The table lists density and mean nearest-neighbour distance for 9 crystals of space group P6_3/mmc, calculated with SevenNet-0+D3(BJ) in SevenNet. The mean atomic mass follows directly from the composition and was not calculated.

| crystal | density (g/cm³) | mean atomic mass (u) | mean nearest-neighbour distance (Å) |
|---|---|---|---|
| InCuO2 | 6.281 | 53 | 1.9290 |
| WSe2 | 9.372 | 114 | 2.5382 |
| AlInO3 | 5.697 | 38 | 1.9479 |
| InSe | 5.396 | 97 | 2.6641 |
| BaTiS3 | 4.189 | 56 | 2.6016 |
| WS2 | 7.905 | 83 | 2.4099 |
| K2CO3 | 2.316 | 23 | 1.7950 |
| TiO2 | 1.800 | 27 | 1.8149 |
| NaBeSb | 3.863 | 51 | 2.6801 |

Crystals with a higher mean atomic mass mostly have a higher density as well. An exception: InSe has a higher mean atomic mass than InCuO2 (97 u against 53 u), while its density is lower (5.396 g/cm³ against 6.281 g/cm³). InSe has the heavier atoms, yet it is the less dense of the two. Its atoms take up more room, 29.8 Å³ per atom against 13.9 Å³ for InCuO2, and this accounts for the difference. WSe2 has the highest density in the table, 9.372 g/cm³, and TiO2 the lowest, 1.800 g/cm³.